### On the formation energy and volume per atom of crystals of three elements

The table below lists the formation energy and volume per atom of 7 crystals of three elements, as calculated with SevenNet-l3i5 in SevenNet 0.13.0. The mean atomic mass did not come from the calculations. It was obtained directly from the formula of each crystal.

```
crystal,formation energy (eV/atom),volume per atom (Å³),mean atomic mass (u)
Pt4SiGe3 (Pm),-0.541,16.6,128.29
Y3ScO6 (R3),-3.504,14.1,40.77
Mg3Al2O6 (R3m),-2.742,10.8,20.26
LaAlO3 (P3m1),-2.782,13.8,42.78
TiPdSi (F222),-0.562,15.4,60.79
Nb2AsP (Pc),-0.841,17.0,72.93
HfTiO4 (P4/mmm),-3.085,10.2,48.39
```

The highest formation energy in the table was that of Pt4SiGe3 (-0.541 eV/atom), and the lowest was that of Y3ScO6 (-3.504 eV/atom). On the whole, where the formation energy was higher, the mean atomic mass was higher too. Compared with HfTiO4, Mg3Al2O6 had a higher formation energy, -2.742 eV/atom against -3.085 eV/atom, and yet a lower mean atomic mass, 20.26 u against 48.39 u, contrary to the tendency.